The table below lists the density, band gap and volume per atom of 11 crystals that contain silicon. I calculated all values with vdW-DF-C09 in SIESTA.

```
crystal         structure  density (g/cm³)  band gap (eV)  volume per atom (Å³)
HfPtSi       half-Heusler           11.993          1.323                18.538
NiPd3Pt2Si3            Pm           11.462          0.000                13.720
TiSiPb2O6          P4/mmm            8.608          1.065                11.311
ZrHfSi2            P4/mmm            7.108          0.000                19.033
SnSiO4             Pmn2_1            5.760          1.622                10.128
SiGe3Sn2N8             Pm            5.209          1.047                13.557
SiSe2           CdI2 type            4.824          0.460                21.346
InSi2PO8            I-4m2            4.610          0.000                 9.904
SiC             NiAs type            3.881          0.000                 8.579
Si2CO6                 C2            3.050          6.115                 9.931
NaSr2SiI             P4mm            2.926          0.000                40.093
```

The 4 crystals that contain oxygen have a mean band gap of 2.200 eV, the others one of 0.404 eV. In this table I see no clear relation between the band gap and the volume per atom.